Computed values of the maximum atomic spin moment, degree of spin polarisation near the Fermi level and density of states near the Fermi level are given for 8 crystals that contain silicon. We used PW91 within GPAW. The crystal structures were relaxed beforehand with PBEsol. The calculations do not produce the mean atomic mass. We obtain it from the formula of each crystal.

```
crystal	structure	max. spin moment of an atom (μB)	degree of spin polarisation (%)	mean atomic mass (u)	DOS within 0.2 eV of the Fermi level (states/eV per atom)
MnCo2Si	Heusler	2.900	99.2	50.2	0.302
Hf3Co3SiGe2	P-62m	0.193	3.3	98.4	0.670
ZrCoNiSi2	I-4m2	0.346	11.1	53.0	0.698
HfCoNiSi2	I-4m2	0.279	6.3	70.5	0.688
MnSi	P2_13	0.972	44.1	41.5	0.628
YMnSi	P4/nmm	1.900	39.8	57.3	0.785
Ti3Co3SiGe2	P-62m	0.098	4.6	54.9	0.824
MnFePdSi	F-43m	3.126	52.4	61.3	0.424
```

In most cases, the crystals with a higher density of states near the Fermi level have a lower degree of spin polarisation near the Fermi level. An exception appears for YMnSi and Hf3Co3SiGe2. Their densities of states near the Fermi level are 0.785 states/eV per atom and 0.670 states/eV per atom, so the density of states near the Fermi level of YMnSi is higher. Their degrees of spin polarisation near the Fermi level are 39.8 % and 3.3 %, so the degree of spin polarisation near the Fermi level of YMnSi is higher. The results say nothing about whether all of these crystals can be made. Several may exist only on paper.